**Calculated densities of states near the Fermi level of crystals of three elements**

The values below are calculated, not measured. They give the densities of states near the Fermi level of 7 crystals of three elements, from r2SCAN runs in the unnamed code. The atomic positions and cells had been relaxed with PBE before these runs. The mean atomic mass needs no calculation. The formula fixes it.

```
crystal    structure  DOS within 0.2 eV of the Fermi level (states/eV per atom)  mean atomic mass (u)
Ni4Si3Ge          R3                                                       0.33                    49
Au2PbP2         Cmcm                                                       0.33                   133
TiNbO4          Cmmm                                                       0.58                    34
CuAuSn2         Imm2                                                       0.31                   124
Al4SiC2         R-3m                                                       0.22                    23
Al2Ni3Cu3       R-3m                                                       0.50                    53
Ni3AuSn4        C2/m                                                       0.48                   106
```

For these crystals, the mean atomic mass and the density of states near the Fermi level do not seem to be related. Of all crystals here, TiNbO4 has the highest density of states near the Fermi level. Its value is 0.58 states/eV per atom. The lowest density of states near the Fermi level belongs to Al4SiC2, with 0.22 states/eV per atom.